We consider 11 crystals that contain aluminium. Their Fermi velocity and mean nearest-neighbour distance were calculated at the r2SCAN level with the unnamed code and are listed in the table.

\begin{tabular}{lrr}
\hline
crystal & mean Fermi velocity (×10⁵ m/s) & mean nearest-neighbour distance (Å) \\
\hline
AlPt3 (Cu3Au type) & 4.017 & 2.75 \\
Hf2AlCu (Heusler) & 3.089 & 2.84 \\
Al3Mo (Cu3Au type) & 5.767 & 2.77 \\
AlInBi2 (Amm2) & 9.039 & 3.02 \\
Hf2AlN (R-3m) & 5.494 & 2.42 \\
AlCuAg (Imm2) & 11.554 & 2.60 \\
LaAlGe (P-6m2) & 4.461 & 2.76 \\
Al2Co (I4/mmm) & 3.285 & 2.48 \\
TaAl3 (P4/mmm) & 6.469 & 2.78 \\
ZnAl (R-3m) & 14.966 & 2.73 \\
Al3Mo (I4/mmm) & 3.602 & 2.67 \\
\hline
\end{tabular}

The values of the Fermi velocity span a range between Hf2AlCu, at 3.089 ×10⁵ m/s, and ZnAl, at 14.966 ×10⁵ m/s. No systematic connection between the mean nearest-neighbour distance and the Fermi velocity is apparent in these results. With almost equal mean nearest-neighbour distances (2.75 Å for AlPt3, 2.73 Å for ZnAl), the two crystals still differ distinctly in Fermi velocity: 4.017 ×10⁵ m/s against 14.966 ×10⁵ m/s.